## Crystals of space group P-3m1 that contain carbon: density of states near the Fermi level, volume per atom and shear modulus

Here we give calculated density of states near the Fermi level, volume per atom and shear modulus for 12 crystals of space group P-3m1 that contain carbon. All values come from PBEsol runs in VASP.

| crystal | DOS within 0.2 eV of the Fermi level (states/eV per atom) | volume per atom (Å³) | shear modulus (GPa) |
|---|---|---|---|
| Zr3C2 | 0.5 | 15.30 | 64 |
| Hf2PC | 0.5 | 14.77 | 82 |
| BaAl2C2 | 0.3 | 15.00 | 84 |
| V2C | 0.5 | 10.59 | 94 |
| Zr2Hf2CN3 | 0.3 | 11.80 | 163 |
| Zr2TaC2N | 0.3 | 11.80 | 190 |
| Hf2TiC2N | 0.2 | 11.22 | 202 |
| Hf3C2N | 0.2 | 11.95 | 204 |
| Hf2TaC2N | 0.2 | 11.49 | 204 |
| Ti3CN2 | 0.4 | 9.50 | 205 |
| HfV2C3 | 0.4 | 9.86 | 209 |
| Ti2TaC2N | 0.4 | 10.09 | 213 |

Of all entries, Ti2TaC2N has the highest shear modulus, at 213 GPa, and Zr3C2 the lowest, at 64 GPa. Broadly, a higher shear modulus goes with a smaller volume per atom in this set. Compare Hf3C2N and V2C: Hf3C2N has the higher shear modulus, 204 GPa against 94 GPa, yet its volume per atom of 11.95 Å³ is larger than the 10.59 Å³ found for V2C. For the 7 crystals that contain nitrogen, the mean shear modulus is 197 GPa, compared with 107 GPa for all other entries. The shear modulus of Hf3C2N is 204 GPa and that of Ti3CN2 is 205 GPa, nearly equal, but the volumes per atom differ clearly, 11.95 Å³ versus 9.50 Å³.